Maximum atomic spin moment and gap between filled and empty levels across point defects in crystals that contain fluorine

This memo reports maximum atomic spin moment and gap between filled and empty levels for 16 point defects in crystals that contain fluorine. All values come from HSE06@PBE calculations in GPAW 26.7.0. The structures are relaxed with PBE first and then used as they are.

| crystal | crystal structure | defect | max. spin moment of an atom (μB) | gap between filled and empty levels (eV) |
|---|---|---|---|---|
| BaPdF4 | I4/mcm | H interstitial, cell of 25 atoms | 0.82 | 2.507 |
| KNbF6 | P4_2/mcm | Mo-doped, cell of 32 atoms | 0.82 | 2.216 |
| CaF2 | fluorite | Ag-doped, cell of 24 atoms | 0.57 | 2.537 |
| MgSbF5 | P2_1/c | Ag-doped, cell of 28 atoms | 0.53 | 1.508 |
| BaIF | P4/nmm | S-doped, cell of 24 atoms | 0.44 | 1.803 |
| RbBiF6 | R-3 | F interstitial, +2% biaxial strain in the (0001) plane, cell of 25 atoms | 0.38 | 3.560 |
| NaBiF4 | R-3m | O-doped, cell of 24 atoms | 0.34 | 2.538 |
| AlTlF4 | I4/mcm | Ge-doped, cell of 24 atoms | 0.30 | 1.376 |
| CsTlSnF6 | P3m1 | F interstitial, cell of 28 atoms | 0.29 | 1.358 |
| SnF2 | P4_12_12 | In-doped, cell of 24 atoms | 0.29 | 1.327 |
| InBF4 | Pnma | O-doped, cell of 24 atoms | 0.28 | 1.557 |
| LiBiF6 | R-3 | Li interstitial, cell of 33 atoms | 0.20 | 1.117 |
| CdPtF6 | R-3 | Bi-doped, cell of 32 atoms | 0.18 | 1.083 |
| Ba2Zr2N3F3 | P-4m2 | F vacancy (4-fold site), cell of 29 atoms | 0.12 | 1.410 |
| MgF2 | P4_2/mnm | F vacancy, −1.6% biaxial strain in the (001) plane, cell of 23 atoms | 0.04 | 1.429 |
| BaF2 | fluorite | F vacancy, cell of 23 atoms | 0.02 | 0.974 |

The H interstitial in BaPdF4 and O-doped NaBiF4 agree closely in gap between filled and empty levels at 2.507 eV and 2.538 eV, but their maximum atomic spin moments of 0.82 μB and 0.34 μB are clearly apart. Crystals with a larger gap between filled and empty levels mostly have a larger maximum atomic spin moment as well. The trend fails for the F interstitial in RbBiF6 against Mo-doped KNbF6: the F interstitial in RbBiF6 leads in gap between filled and empty levels (3.560 eV against 2.216 eV), but its maximum atomic spin moment is smaller (0.38 μB against 0.82 μB).